Table of degree of spin polarisation near the Fermi level and maximum atomic spin moment, crystals that contain samarium

The table below lists degree of spin polarisation near the Fermi level and maximum atomic spin moment for 8 crystals that contain samarium, calculated with PBE in FLEUR MaX-R8.1. The input structures are PBEsol-relaxed.

| crystal | degree of spin polarisation (%) | max. spin moment of an atom (μB) |
|---|---|---|
| KSmO2 (P6_3/mmc) | 94.62 | 5.048 |
| SmCuSn (P6_3mc) | 87.01 | 5.508 |
| LaSmSb2Te2 (P4mm) | 81.90 | 5.468 |
| LaSm (CsCl type) | 80.18 | 5.797 |
| SmNi2Si3 (P6/mmm) | 78.10 | 5.475 |
| SmFe2Pb2 (I4/mmm) | 76.82 | 5.635 |
| LaSm (P4/mmm) | 68.11 | 5.739 |
| LaSm (R-3m) | 67.24 | 5.791 |

As degree of spin polarisation near the Fermi level goes up, maximum atomic spin moment mostly goes down: entries with a higher degree of spin polarisation near the Fermi level usually show a smaller maximum atomic spin moment. The tendency breaks for LaSm (CsCl type) and SmFe2Pb2. Although the degree of spin polarisation near the Fermi level of LaSm (CsCl type) (80.18 %) is higher than that of SmFe2Pb2 (76.82 %), the maximum atomic spin moment of LaSm (CsCl type) (5.797 μB) is larger than that of SmFe2Pb2 (5.635 μB). For the 4 entries that contain lanthanum, the average maximum atomic spin moment comes to 5.699 μB, and for the remainder to 5.417 μB. Maximum atomic spin moment ranges from 5.048 μB for KSmO2 to 5.797 μB for LaSm (CsCl type).